For 10 crystals of space group Pm-3m, the minimum optical phonon frequency, elastic constant C44, Debye temperature and density were calculated with MACE-MPA-0, using MACE 0.3.16, and are given below.

```
crystal  min. optical phonon at Γ (cm⁻¹)  C44 (GPa)  elastic Debye temperature (K)  density (g/cm³)
Nb15Sn                               103         13                          218.3              8.5
Ba3GaO                                23         17                          190.6              5.0
Ca3ZnO                                71         38                          352.6              2.9
Sc3BBi                                91         48                          354.3              5.7
Lu3MgO                                81         54                          247.3              8.7
Sc3GaO                               142         68                          494.6              4.4
ZrV3N4                              −129         68                          587.3              6.4
Sc3InO                               126         74                          442.5              4.9
Sc3AlO                               148         74                          546.8              3.5
Hf3MoC4                              137        187                          605.8             11.8
```

Of the crystals in the table, Hf3MoC4 had the highest elastic constant C44, at 187 GPa, and Nb15Sn the lowest, at 13 GPa. The elastic constant C44 tended to follow the Debye temperature. Crystals whose Debye temperature was higher generally showed a higher elastic constant C44.

One counterexample was ZrV3N4, whose Debye temperature of 587.3 K was higher than that of Sc3InO, at 442.5 K. Its elastic constant C44, 68 GPa, was nevertheless lower than the 74 GPa found for Sc3InO. The elastic constant C44 showed no steady trend down the group in the series Sc3AlO 74 GPa, Sc3GaO 68 GPa, Sc3InO 74 GPa.

Imaginary phonon frequencies were written as negative numbers in the table. Where they appeared, the structure was taken to be unstable in the given form.